Calculated minimum direct gap and ionisation energy of single layers

Listed below are 15 single layers with their minimum direct gap and ionisation energy. All values were computed with rSCAN using GPAW. All calculations use structures previously relaxed with PBEsol.

\begin{tabular}{lrr}
\hline
crystal & minimum direct gap (eV) & ionisation energy (eV) \\
\hline
CoClO & 0.800 & 6.3 \\
TiSeS & 1.139 & 6.5 \\
Sn2SeS & 1.233 & 4.4 \\
Ge2SeS & 1.245 & 4.5 \\
In2PBr & 1.267 & 5.7 \\
CoPS4 & 1.423 & 6.1 \\
MoO2 & 1.987 & 7.0 \\
WO2 & 2.174 & 6.6 \\
SnI2 & 2.692 & 6.0 \\
HgPbBr4 & 2.813 & 7.1 \\
CdI2 & 3.141 & 6.6 \\
PbI2 & 3.253 & 6.6 \\
InCl3 & 4.641 & 8.6 \\
CaI2 & 4.897 & 7.0 \\
CaZnCl4 & 5.013 & 8.4 \\
\hline
\end{tabular}

No crystal in the table exceeds InCl3 in ionisation energy (8.6 eV), and none falls below Sn2SeS (4.4 eV). The table shows a broad positive relation between ionisation energy and minimum direct gap: a higher ionisation energy usually accompanies a larger minimum direct gap. The trend does not hold for CoClO relative to Ge2SeS: ionisation energy 6.3 eV against 4.5 eV, minimum direct gap 0.800 eV against 1.245 eV. The crystal with the higher ionisation energy thus has the smaller minimum direct gap. Averaged over the 3 crystals that contain selenium, the ionisation energy is 5.1 eV. The average over the others is 6.8 eV. The ionisation energy of TiSeS, 6.5 eV, is close to that of CdI2, 6.6 eV. Their minimum direct gap differs markedly, 1.139 eV against 3.141 eV.